### Bulk modulus, Young's modulus and minimum optical phonon frequency of crystals of space group Pmm2

The table below lists bulk modulus, Young's modulus and minimum optical phonon frequency for 13 crystals of space group Pmm2. All values were calculated with PET-OMat-S in UPET.

| crystal | bulk modulus (GPa) | Young's modulus (GPa) | min. optical phonon at Γ (cm⁻¹) |
|---|---|---|---|
| Zn3Pt3Sn2 | 91.1 | 57.0 | 23 |
| GaCuAg5Sn | 79.3 | 44.5 | 47 |
| Ta3Mn3Sb2 | 101.7 | 150.8 | 53 |
| AlGa5As3P3 | 68.3 | 107.5 | 56 |
| Ti2TaNbSi8 | 143.1 | 205.4 | 65 |
| CoCuAg2 | 112.9 | 86.5 | 72 |
| Ti2Ni3PdSi2 | 165.9 | 84.9 | 80 |
| ZrHfNb2O8 | 162.2 | 180.8 | 86 |
| TiAlCu6 | 138.4 | 126.9 | 96 |
| TiTaSi2 | 123.3 | 126.4 | 99 |
| TaNbIrRu5 | 262.0 | 327.5 | 102 |
| TaNbCoRu5 | 254.4 | 294.7 | 104 |
| CoPtSiGe | 173.5 | 150.1 | 119 |

Crystals with a higher minimum optical phonon frequency mostly have a higher bulk modulus as well. It is a tendency, not a strict rule. TiTaSi2 and Ti2Ni3PdSi2 go against this. TiTaSi2 has the higher minimum optical phonon frequency, 99 cm⁻¹ against 80 cm⁻¹. Yet its bulk modulus is lower, 123.3 GPa against 165.9 GPa.

Likewise, AlGa5As3P3 and Zn3Pt3Sn2 do not follow it. For minimum optical phonon frequency, AlGa5As3P3 comes out at 56 cm⁻¹ and Zn3Pt3Sn2 at 23 cm⁻¹, so AlGa5As3P3 has the higher minimum optical phonon frequency. For bulk modulus, AlGa5As3P3 gives 68.3 GPa and Zn3Pt3Sn2 gives 91.1 GPa, so the bulk modulus of AlGa5As3P3 is lower. For minimum optical phonon frequency, CoPtSiGe is at the top with 119 cm⁻¹. Zn3Pt3Sn2 is at the bottom with 23 cm⁻¹. The 3 crystals that contain cobalt have a mean minimum optical phonon frequency of 98 cm⁻¹. The others average 71 cm⁻¹.